**The effective hole mass and formation energy of crystals of space group P3m1**

The following table summarises calculated effective hole mass and formation energy for 12 crystals of space group P3m1, obtained with r2SCAN+D3(BJ) in GPAW. The column for the mean atomic mass requires no calculation, as its values are determined by the chemical formula alone.

| crystal | hole mass (mₑ) | mean atomic mass (u) | formation energy (eV/atom) |
|---|---|---|---|
| Ga3InSe3S | 0.337 | 74 | −0.6867 |
| Sn3Se4S2 | 0.637 | 82 | −0.4872 |
| In4Se3S | 0.253 | 91 | −0.6893 |
| Ga3InTe4 | 0.223 | 104 | −0.4193 |
| Zn2PI | 0.285 | 72 | −0.4450 |
| HfSnS4 | 0.924 | 71 | −1.2525 |
| Ga4Te3Se | 0.251 | 93 | −0.4707 |
| Ga4Se3S | 0.362 | 68 | −0.7174 |
| Al4Se3S | 0.546 | 47 | −0.8688 |
| GeSeS | 0.506 | 61 | −0.2586 |
| AlGaIn2Te4 | 0.283 | 105 | −0.4310 |
| TiSnSeS3 | 0.501 | 57 | −1.0036 |

At 0.924 mₑ, the effective hole mass of HfSnS4 is largest among these crystals, and at 0.223 mₑ, that of Ga3InTe4 is smallest. The mean atomic mass and the effective hole mass broadly move in opposite directions. Where the mean atomic mass is higher, the effective hole mass is usually smaller.

The trend does not hold for every pair. For Sn3Se4S2 the mean atomic mass is 82 u, higher than the 68 u of Ga4Se3S, but the effective hole mass of Sn3Se4S2 is 0.637 mₑ, which is larger than the 0.362 mₑ found for Ga4Se3S. A further exception is found in HfSnS4 and TiSnSeS3. With 71 u, HfSnS4 has a higher mean atomic mass than TiSnSeS3, which has 57 u, but the effective hole mass of HfSnS4, 0.924 mₑ, is larger than the 0.501 mₑ of TiSnSeS3. A steady fall of the effective hole mass is seen in Al4Se3S 0.546 mₑ, Ga4Se3S 0.362 mₑ, In4Se3S 0.253 mₑ, a series whose members differ only in one element taken from successive rows of the same group.